### On the densities of states near the Fermi level of crystals that contain titanium

The densities of states near the Fermi level of 14 crystals that contain titanium were calculated with PBE by means of Elk. The values are reported in the table below. Prior to these calculations, the structures had been relaxed with PBEsol. The mean atomic mass given in the table is not a result of the calculations but follows directly from the formula.

| crystal | structure | mean atomic mass (u) | DOS within 0.2 eV of the Fermi level (states/eV per atom) |
|---|---|---|---|
| TiH2 | I4/mmm | 17 | 0.37 |
| TiB2 | P6/mmm | 23 | 0.13 |
| LiTi | P4/nmm | 27 | 0.87 |
| Ti4CN3 | Pm-3m | 31 | 0.37 |
| TiNiSi4 | R-3m | 36 | 0.34 |
| TiMoN2 | P-6m2 | 43 | 0.33 |
| Ti3NbAl4 | P4/mmm | 43 | 0.70 |
| TiNb2C3 | P-3m1 | 45 | 0.33 |
| ZrTiVN | P-6m2 | 51 | 1.14 |
| HfTi2C3 | I4/mmm | 52 | 0.14 |
| Hf2TiSi6 | C222 | 64 | 0.38 |
| TiTaPb2O6 | P4/mmm | 74 | 0.29 |
| Ti2W2Si3Ge | Pmm2 | 78 | 0.40 |
| Ti2W3 | I4/mmm | 129 | 1.17 |

The density of states near the Fermi level and the mean atomic mass do not appear to be related in any clear way for the crystals listed here.